# Calculated maximum atomic spin moment and density of states near the Fermi level of point defects in crystals that contain sulfur

The table below lists the maximum atomic spin moment and density of states near the Fermi level of 10 point defects in crystals that contain sulfur, as calculated with LDA in SIESTA 5.4.2. All calculations were performed on structures previously relaxed with PBE+D3(BJ).

```
crystal   crystal structure                                             defect  max. spin moment of an atom (μB)  DOS within 0.4 eV of the Fermi level (states/eV per atom)
NbVS4                 P-6m2          S vacancy (next to 3 V), cell of 23 atoms                               0.0                                                       0.61
VMoTeS3                P3m1                         In-doped, cell of 24 atoms                               0.0                                                       0.62
ZrWS4                 P-6m2                          V-doped, cell of 24 atoms                               0.7                                                       0.28
TaMoS4                P-3m1                         Cr-doped, cell of 36 atoms                               0.0                                                       0.32
VMoS4                 P-6m2                         Nb-doped, cell of 24 atoms                               0.3                                                       0.39
VSnS4                  P2/m                         Al-doped, cell of 24 atoms                               0.6                                                       0.50
VMoSe2S2               P3m1  S-on-Se antisite (next to 3 Mo), cell of 24 atoms                               0.1                                                       0.41
V2TeSeS2               P3m1                                             25% Sc                               0.8                                                       0.63
VWTe2S2               P-6m2                                             25% Sb                               0.4                                                       0.45
VWSeS3                 P3m1                         Te-doped, cell of 24 atoms                               0.0                                                       0.42
```

For the 4 crystals that contain molybdenum, the mean maximum atomic spin moment is 0.1 μB. For the remaining crystals it is 0.4 μB. No clear relation between the maximum atomic spin moment and the density of states near the Fermi level is seen in this table.